## Computed density of states near the Fermi level and surface energy for a set of films with (101) faces

Listed below are the density of states near the Fermi level and surface energy of 13 films with (101) faces, as calculated using PBEsol and the Quantum ESPRESSO code.

| crystal | crystal structure | film | DOS within 0.2 eV of the Fermi level (states/eV per atom) | surface energy (J/m²) |
|---|---|---|---|---|
| Al4CuPt(101) | P4/mmm | 10.1 Å | 0.398 | 1.365 |
| RhPb2(101) | I4/mcm | 4.4 Å | 0.827 | 0.784 |
| LaRu2P2(101) | I4/mmm | 7.5 Å | 0.779 | 1.760 |
| Na2Au(101) | I4/mcm | 6.6 Å | 0.294 | 0.399 |
| Ni2B(101) | I4/mcm | 6.4 Å | 0.646 | 2.683 |
| SrCu2As2(101) | I4/mmm | 3.9 Å | 0.341 | 0.800 |
| ScGa4Mo2(101) | I4/mmm | 4.1 Å | 0.679 | 1.461 |
| Hg(101) | I4/mmm | 12.5 Å | 0.235 | 0.273 |
| AgO(101) | P4_2/mmc | 8.3 Å | 0.593 | 0.562 |
| Al2Cu(101) | I4/mcm | 11.3 Å | 0.378 | 1.340 |
| La2BiO2(101) | I4/mmm | 11.6 Å | 0.127 | 0.789 |
| PdPt(101) | P4/mmm | 13.5 Å | 1.908 | 1.812 |
| NiMo(101) | P4/mmm | 6.4 Å | 1.048 | 2.635 |

Crystals with a higher surface energy tend to have a higher density of states near the Fermi level as well. One departure from the trend involves Al4CuPt(101) and RhPb2(101): Al4CuPt(101) has the higher surface energy of the two (1.365 J/m² versus 0.784 J/m²) but the lower density of states near the Fermi level (0.398 states/eV per atom versus 0.827 states/eV per atom). SrCu2As2(101) and AgO(101) likewise do not follow the tendency. With 0.800 J/m², the surface energy of SrCu2As2(101) is higher than the 0.562 J/m² of AgO(101), but its density of states near the Fermi level (0.341 states/eV per atom) is lower than that of AgO(101) (0.593 states/eV per atom). Among the crystals considered, PdPt(101) has the highest density of states near the Fermi level (1.908 states/eV per atom) and La2BiO2(101) the lowest (0.127 states/eV per atom).